**Crystals that contain tellurium: minimum direct gaps**

The minimum direct gaps given here for 9 crystals that contain tellurium are computed values. They come from HSE06 calculations carried out with VASP. Before these calculations, all structures had been relaxed with PBEsol. The column for mean atomic mass needs no calculation. The formula of each crystal determines it.

| crystal | structure | mean atomic mass (u) | minimum direct gap (eV) |
|---|---|---|---|
| Ge4SnTe3Se2 | Cm | 95 | 0.245 |
| Cd3Hg3TeSe2S3 | P31m | 110 | 0.605 |
| Y2Ge2Te5 | P-3m1 | 107 | 1.260 |
| CaMgTe2 | P3m1 | 80 | 3.143 |
| Ca2TeSe | P4/mmm | 72 | 2.368 |
| V2Te2O9 | Fdd2 | 39 | 3.362 |
| TiOsTe | half-Heusler | 122 | 1.316 |
| Zn2TeSe | P3m1 | 84 | 1.512 |
| LaTeF | P4/nmm | 95 | 1.143 |

The mean atomic mass generally decreases with increasing minimum direct gap. This holds for most, though not necessarily all, of the crystals. An example against the trend is TiOsTe. Its minimum direct gap of 1.316 eV exceeds the 0.245 eV of Ge4SnTe3Se2. Its mean atomic mass of 122 u is nonetheless higher than that of Ge4SnTe3Se2, which is 95 u. The minimum direct gap of V2Te2O9 is the largest in this set, at 3.362 eV. At the other end, Ge4SnTe3Se2 has a minimum direct gap of 0.245 eV.